Using HSE06 in VASP, we calculate the ionisation energy and minimum direct gap for each of 14 films with (11-20) faces. The table shows the values. The crystal structures come from an earlier relaxation with PBE.

| crystal | crystal structure | film | ionisation energy (eV) | minimum direct gap (eV) |
|---|---|---|---|---|
| Cd2SeS(11-20) | P3m1 | 4.3 Å | 6.6 | 3.17 |
| Si2Sn(11-20) | P-3m1 | 4.1 Å, H-capped | 5.5 | 2.69 |
| AlN(11-20) | P6_3/mmc | 5.0 Å | 5.8 | 3.04 |
| InSb(11-20) | wurtzite | 7.0 Å | 5.3 | 1.64 |
| Li2ICl(11-20) | R-3m | 6.0 Å | 6.5 | 4.46 |
| Si3Sn(11-20) | P3m1 | 6.1 Å, H-capped | 5.5 | 3.10 |
| In2BiSb(11-20) | R3m | 9.5 Å | 4.6 | 0.82 |
| ScGaN2(11-20) | P3m1 | 5.1 Å | 5.0 | 2.60 |
| Ga3SbAsP(11-20) | P3m1 | 8.2 Å | 5.3 | 1.80 |
| BeTe(11-20) | wurtzite | 4.0 Å | 6.5 | 3.77 |
| SrMg2N2(11-20) | P-3m1 | 5.5 Å | 3.8 | 0.96 |
| AlGaSbAs(11-20) | P3m1 | 6.3 Å | 5.5 | 1.58 |
| Al2PN(11-20) | R3m | 3.5 Å | 6.5 | 3.73 |
| AlGaPN(11-20) | P3m1 | 7.0 Å | 5.7 | 2.29 |

Sorting the rows by ionisation energy shows that the minimum direct gap mostly grows along with it, so a higher ionisation energy tends to mean a larger minimum direct gap. AlGaSbAs(11-20) and ScGaN2(11-20) go against this tendency: AlGaSbAs(11-20) has the higher ionisation energy (5.5 eV against 5.0 eV), yet its minimum direct gap is smaller, 1.58 eV against 2.60 eV. Of all entries, Cd2SeS(11-20) shows the highest ionisation energy (6.6 eV) and SrMg2N2(11-20) the lowest ionisation energy (3.8 eV).